Calculated elastic constant C11 and minimum optical phonon frequency for 12 crystals that contain hafnium are tabulated here. Method: PET-OMat-S, program: UPET 0.3.1.

| crystal | structure | C11 (GPa) | min. optical phonon at Γ (cm⁻¹) |
|---|---|---|---|
| HfCoCu2Se4 | I-42m | 79 | 50 |
| BaHfS3 | P6_3/mmc | 74 | -81 |
| Zr2HfN3 | I4/mmm | 414 | 134 |
| Hf3Ti3Al6C10 | P-3m1 | 404 | 55 |
| Hf2SiSnO8 | I-4m2 | 212 | 22 |
| Hf2CoNiSi2 | R3m | 246 | 100 |
| HfZn2Ge | P4/mmm | 166 | 85 |
| Zr3Hf2N5 | I4/mmm | 409 | 96 |
| ZrHf2CN2 | P-3m1 | 438 | 110 |
| ZrHf3N4 | R-3m | 420 | 87 |
| ZrHfN2 | P4/mmm | 413 | 169 |
| HfNbRuN3 | P3m1 | 480 | 100 |

The minimum optical phonon frequency is highest for ZrHfN2 and lowest for BaHfS3, at 169 cm⁻¹ and -81 cm⁻¹. The minimum optical phonon frequency and the elastic constant C11 tend to rise together, with some exceptions. The comparison between ZrHfN2 and HfNbRuN3 breaks the pattern. The minimum optical phonon frequency is 169 cm⁻¹ for ZrHfN2 and 100 cm⁻¹ for HfNbRuN3, but the elastic constant C11 of ZrHfN2, 413 GPa, is lower than the 480 GPa found for HfNbRuN3. Crystals that contain nitrogen, 6 in all, show a mean minimum optical phonon frequency of 116 cm⁻¹. For the others the mean is 38 cm⁻¹. Imaginary frequencies appear in the table as negative values, and their presence means the structure is not stable in this form.